Listed below are the mean nearest-neighbour distances of 7 crystals of three elements. The numbers come from calculations with PBEsol as the method and VASP as the code. Unlike the other columns, the mean atomic mass needs no calculation. It is fixed by the chemical formula.

| crystal | structure | mean nearest-neighbour distance (Å) | mean atomic mass (u) |
|---|---|---|---|
| LiCdF3 | cubic perovskite | 2.36 | 35.27 |
| MgZnCu2 | Heusler | 2.59 | 54.19 |
| LuGaO3 | Pnma | 2.02 | 58.54 |
| TaNb3N4 | Imm2 | 2.19 | 64.46 |
| In7Pd2Sn3 | P3m1 | 2.84 | 114.39 |
| Ta2CoCu | P4/mmm | 2.69 | 121.09 |
| TlCuI3 | P6_3/mmc | 2.93 | 129.73 |

No crystal here exceeds TlCuI3 in mean nearest-neighbour distance, which reaches 2.93 Å, and none falls below LuGaO3, which comes to 2.02 Å. As a rule, where the mean nearest-neighbour distance is larger, the mean atomic mass is higher too. Compare LiCdF3 with LuGaO3: although LiCdF3 has the larger mean nearest-neighbour distance, 2.36 Å as opposed to 2.02 Å, its mean atomic mass (35.27 u) is lower than that of LuGaO3 (58.54 u).